### Crystals of space group I4/mmm: elastic constant C11 and maximum zone-centre phonon frequency without LO shift

The table lists elastic constant C11 and maximum zone-centre phonon frequency without LO shift for 17 crystals of space group I4/mmm. All values were calculated with PBEsol in VASP 6.6.1.

<table>
<tr><th>crystal</th><th>C11 (GPa)</th><th>max. phonon at Γ, no LO shift (cm⁻¹)</th></tr>
<tr><td>Ba2Hg</td><td>37</td><td>86.30</td></tr>
<tr><td>SnPb2Se3</td><td>93</td><td>125.59</td></tr>
<tr><td>AgAuSn</td><td>118</td><td>149.20</td></tr>
<tr><td>K5Sr2As3</td><td>37</td><td>155.77</td></tr>
<tr><td>Hf2Hg</td><td>189</td><td>156.62</td></tr>
<tr><td>SnPb4Se2S3</td><td>96</td><td>218.97</td></tr>
<tr><td>CaNi2Ge2</td><td>168</td><td>263.42</td></tr>
<tr><td>Ta2Mo3</td><td>452</td><td>263.75</td></tr>
<tr><td>NbAl3</td><td>258</td><td>360.92</td></tr>
<tr><td>ThNi2Si2</td><td>275</td><td>371.83</td></tr>
<tr><td>YNi2P2</td><td>289</td><td>406.19</td></tr>
<tr><td>Ni2Si</td><td>228</td><td>416.13</td></tr>
<tr><td>YRu2P2</td><td>350</td><td>433.58</td></tr>
<tr><td>Ca4P2O</td><td>149</td><td>462.56</td></tr>
<tr><td>BaBe2As2</td><td>143</td><td>510.11</td></tr>
<tr><td>ZrCo2Si2</td><td>330</td><td>513.89</td></tr>
<tr><td>YSc2GaN4</td><td>333</td><td>517.54</td></tr>
</table>

A tendency is seen: as the maximum zone-centre phonon frequency without LO shift rises, the elastic constant C11 mostly rises with it. Compare BaBe2As2 (maximum zone-centre phonon frequency without LO shift 510.11 cm⁻¹, elastic constant C11 143 GPa) with Ta2Mo3 (maximum zone-centre phonon frequency without LO shift 263.75 cm⁻¹, elastic constant C11 452 GPa). BaBe2As2 has the higher maximum zone-centre phonon frequency without LO shift, yet the lower elastic constant C11. The tendency is also broken by Ca4P2O and NbAl3. The maximum zone-centre phonon frequency without LO shift of Ca4P2O is higher than that of NbAl3 (462.56 cm⁻¹ compared with 360.92 cm⁻¹), yet Ca4P2O shows a lower elastic constant C11 (149 GPa compared with 258 GPa).